Calculated Fermi velocity, volume per atom and density of crystals of space group I4/mmm

Using SCAN in VASP, the Fermi velocity, volume per atom and density were calculated for 11 crystals of space group I4/mmm, and these values make up the table below.

\begin{tabular}{lrrr}
\hline
crystal & mean Fermi velocity (×10⁵ m/s) & volume per atom (Å³) & density (g/cm³) \\
\hline
CaSi2 & 6.9 & 23.849 & 2.2 \\
CaGe2 & 5.9 & 24.294 & 4.2 \\
NbSi2 & 7.3 & 14.713 & 5.6 \\
TaAl3 & 3.4 & 15.472 & 7.0 \\
In & 16.5 & 26.119 & 7.3 \\
TaAl2Ni & 2.9 & 14.249 & 8.6 \\
TaNiGe2 & 3.0 & 14.494 & 11.0 \\
NbW2 & 8.4 & 16.256 & 15.7 \\
W2Mo & 7.9 & 15.495 & 16.6 \\
Pt2Mo & 2.6 & 15.063 & 17.9 \\
TaW2 & 8.6 & 16.066 & 18.9 \\
\hline
\end{tabular}

There is a tendency in the table for a higher Fermi velocity to go together with a larger volume per atom, even if not every crystal fits it. Not all crystals fit this pattern, as the case of W2Mo and CaGe2 shows: the Fermi velocity of W2Mo is higher (7.9 ×10⁵ m/s against 5.9 ×10⁵ m/s), while its volume per atom is smaller (15.495 Å³ against 24.294 Å³). The crystals NbSi2 and TaAl3 break the pattern as well, since NbSi2 combines the higher Fermi velocity of the two (7.3 ×10⁵ m/s vs. 3.4 ×10⁵ m/s) with a smaller volume per atom (14.713 Å³ vs. 15.472 Å³). Taking only the 4 crystals that contain tantalum, the mean volume per atom is 15.070 Å³, while for the remaining crystals it is 19.398 Å³. The two ends of the range of volume per atom are In, with the largest volume per atom of 26.119 Å³, and TaAl2Ni, with the smallest volume per atom of 14.249 Å³.